**Computed electron affinity and surface energy in films with (100) faces**

I ran LDA calculations in VASP for 14 films with (100) faces. The table gives the resulting electron affinity and surface energy for each of them.

```
crystal          crystal structure    film  electron affinity (eV)  surface energy (J/m²)
HfGeO4(100)                   Cmmm   9.7 Å                    7.20                   1.31
Ag2HgSiTe4(100)              I-42m  15.5 Å                    4.88                   0.51
IrSbS(100)                  Pmn2_1   3.8 Å                    4.70                   1.14
TiSnO4(100)                  I-4m2   7.6 Å                    4.60                   0.92
Bi2Se3(100)                   Pnma  17.5 Å                    4.58                   0.23
NaAg2SbS4(100)               I-42m   9.1 Å                    4.53                   0.44
Ga3SbAsP(100)                 Imm2  10.1 Å                    4.45                   0.76
Ga3AsP2(100)                 I-4m2   7.7 Å                    4.41                   0.92
TaAlO4(100)                  I-4m2   7.6 Å                    4.18                   1.17
ZrTiO4(100)                  I-4m2   7.7 Å                    4.11                   0.87
BaBiClO2(100)                 Cmcm   5.8 Å                    3.98                   0.90
Zn5TeS4(100)                 I-4m2   7.7 Å                    3.80                   0.54
AlGaO3(100)                   C2/m  17.3 Å                    3.76                   0.93
YBiTeO2(100)                  I4mm   7.8 Å                    2.93                   0.92
```

The surface energy ranges from 0.23 J/m² for Bi2Se3(100) up to 1.31 J/m² for HfGeO4(100). In this table, electron affinity and surface energy are not related in any clear way. I split the table into the 7 crystals that contain oxygen and the remaining ones. Their mean surface energies are 1.00 J/m² and 0.65 J/m².